# Elemental crystals: density and volume per atom

We calculated the density and volume per atom of 9 elemental crystals. The method was RPBE+D4, and the program was the unnamed code.

\begin{tabular}{lrrr}
\hline
crystal & structure & density (g/cm³) & volume per atom (Å³) \\
\hline
Cu & fcc & 9.413 & 11.2 \\
Si & diamond & 2.387 & 19.5 \\
Al & bcc & 2.814 & 15.9 \\
Ge & I4\_1/amd & 6.623 & 18.2 \\
Ni & fcc & 9.273 & 10.5 \\
In & hcp & 7.252 & 26.3 \\
Fe & bcc & 8.354 & 11.1 \\
Nb & bcc & 8.580 & 18.0 \\
Mg & hcp & 1.736 & 23.2 \\
\hline
\end{tabular}

The table shows a trend. When the density is higher, the volume per atom is mostly smaller. Among the departures from this tendency is In. Its density of 7.252 g/cm³ exceeds the 2.387 g/cm³ of Si, whereas its volume per atom (26.3 Å³) is larger than the 19.5 Å³ found for Si. Why is In denser than Si when its atoms take up more room? Its atoms are heavier on average, 114.82 u against 28.09 u. Density is mean atomic mass over volume per atom. The higher mass outweighs the larger volume. Cu has the highest density in the table, 9.413 g/cm³. Mg has the lowest, 1.736 g/cm³.